This report covers 7 crystals that contain arsenic. Their formation energy and Fermi velocity were obtained from r2SCAN+D3(BJ) calculations carried out in VASP 6.6.1 and are given in the following table.

\begin{tabular}{lrrr}
\hline
crystal & structure & formation energy (eV/atom) & mean Fermi velocity (×10⁵ m/s) \\
\hline
AsTe & rock salt & 0.121 & 15.673 \\
AsS & zinc blende & 0.570 & 7.307 \\
AsS & rock salt & 0.207 & 12.104 \\
HgSbAs & R3m & 0.063 & 5.962 \\
InBSbAs & R3m & 0.127 & 8.153 \\
AsTe & P6\_3/mmc & 0.361 & 6.021 \\
AsTe & NiAs type & 0.236 & 9.302 \\
\hline
\end{tabular}

The highest formation energy in the table belongs to AsS (zinc blende) (0.570 eV/atom), the lowest to HgSbAs (0.063 eV/atom). Within this set of crystals, the Fermi velocity gives no reliable indication of the formation energy. HgSbAs and AsTe (P6_3/mmc) have nearly the same Fermi velocity (5.962 ×10⁵ m/s and 6.021 ×10⁵ m/s) but clearly different values of formation energy (0.063 eV/atom and 0.361 eV/atom).